The table below lists the degree of spin polarisation near the Fermi level, density of states near the Fermi level and maximum atomic spin moment of 17 crystals that contain palladium. All values were calculated with PBE in FLEUR. The atomic positions and cell shapes were taken from earlier relaxations carried out with PBEsol.

\begin{tabular}{lrrrr}
\hline
crystal & structure & degree of spin polarisation (\%) & DOS within 0.2 eV of the Fermi level (states/eV per atom) & max. spin moment of an atom (μB) \\
\hline
FePd6Pt & P4/mmm & 24 & 1.117 & 3.31 \\
ZnCo3Au3Pd & P4mm & 72 & 0.976 & 1.88 \\
CoPd2Pt & P2/m & 58 & 1.320 & 2.07 \\
NiPd & WC type & 83 & 1.933 & 0.84 \\
Fe2PdPt & C2/m & 59 & 0.798 & 2.90 \\
Fe3Pd & Cu3Au type & 68 & 1.086 & 2.70 \\
NiPd & R-3m & 77 & 1.528 & 0.83 \\
CoNiPd2 & P2/m & 77 & 1.325 & 1.98 \\
Co3Pd & P4/mmm & 72 & 1.120 & 1.79 \\
Mn3PdN & Pm-3m & 13 & 0.783 & 2.71 \\
Fe2CoNi3Pd2 & C2/m & 61 & 0.712 & 2.95 \\
Co4PdPt5 & P4/m & 60 & 1.397 & 1.92 \\
Ni2AuPd & I-4m2 & 76 & 1.515 & 0.65 \\
Fe2Pd3Pt3 & P4mm & 39 & 0.979 & 3.24 \\
Ni2Pd & P-3m1 & 76 & 1.615 & 0.76 \\
CoPd & WC type & 73 & 0.996 & 1.98 \\
Ni3Pd & Pmmm & 79 & 1.601 & 0.74 \\
\hline
\end{tabular}

The density of states near the Fermi level and the maximum atomic spin moment vary largely in opposite directions: a higher density of states near the Fermi level usually coincides with a smaller maximum atomic spin moment. A counterexample is provided by FePd6Pt and ZnCo3Au3Pd. With a density of states near the Fermi level of 1.117 states/eV per atom, FePd6Pt exceeds the 0.976 states/eV per atom of ZnCo3Au3Pd in this respect, yet its maximum atomic spin moment is larger: 3.31 μB, as opposed to 1.88 μB for ZnCo3Au3Pd. A further exception is found for NiPd (WC type) and Ni2AuPd: NiPd (WC type) has the higher density of states near the Fermi level of the two (1.933 states/eV per atom against 1.515 states/eV per atom), yet its maximum atomic spin moment of 0.84 μB is larger than that of Ni2AuPd (0.65 μB). The 7 crystals that contain nickel have a mean density of states near the Fermi level of 1.461 states/eV per atom, while the remaining crystals have a mean of 1.057 states/eV per atom.